**Computed maximum atomic spin moment, change in volume per atom, substitution energy and gap between filled and empty levels for point defects in crystals that contain oxygen**

The table below lists the maximum atomic spin moment, change in volume per atom, substitution energy and gap between filled and empty levels of 11 point defects in crystals that contain oxygen, all calculated with r2SCAN in the unnamed plane-wave code.

| crystal | crystal structure | defect | max. spin moment of an atom (μB) | change in volume (%) | substitution energy (eV) | gap between filled and empty levels (eV) |
|---|---|---|---|---|---|---|
| CsPH2O4 | P2_1/m | Si-doped, cell of 32 atoms | 0.14 | 4.7 | 1.01 | 0.0 |
| Sc2AlInO6 | R3 | Cd-doped, cell of 40 atoms | 0.13 | 3.3 | 7.13 | 0.0 |
| LiNbO3 | R3c | Lu-doped, cell of 40 atoms | 0.74 | 2.5 | 3.67 | 0.6 |
| BaLa2PdO5 | P4/mbm | In-doped, cell of 36 atoms | 0.67 | 2.1 | 0.89 | 0.8 |
| YScSi2O7 | C2 | Al-doped, cell of 33 atoms | 0.54 | 1.6 | 2.68 | 0.5 |
| GeO2 | P3_121 | Li-doped, cell of 27 atoms | 0.76 | 1.2 | 6.77 | 0.8 |
| Al2O3 | R-3c | Ru-doped, cell of 70 atoms | 0.70 | 1.1 | 7.06 | 0.9 |
| InAgO2 | R-3m | Cd-doped, cell of 28 atoms | 0.07 | 0.3 | 2.57 | 0.0 |
| BiFeO3 | R3c | Ga-doped, cell of 40 atoms | 3.91 | -0.2 | -0.73 | 1.9 |
| LiLa2FeO6 | R-3 | Sc-doped, cell of 40 atoms | 2.45 | -0.2 | 1.51 | 1.3 |
| Mg2ZnO3 | P2/m | Li-doped, cell of 48 atoms | 0.09 | -0.7 | 0.33 | 0.0 |

Crystals with a larger gap between filled and empty levels mostly have a larger maximum atomic spin moment as well. With a gap between filled and empty levels of 0.8 eV, In-doped BaLa2PdO5 outranks Lu-doped LiNbO3 at 0.6 eV. Its maximum atomic spin moment, however, comes out smaller: 0.67 μB for In-doped BaLa2PdO5 against 0.74 μB for Lu-doped LiNbO3.

All defects here carry no charge, and their energies assume that atoms are exchanged with the pure elements.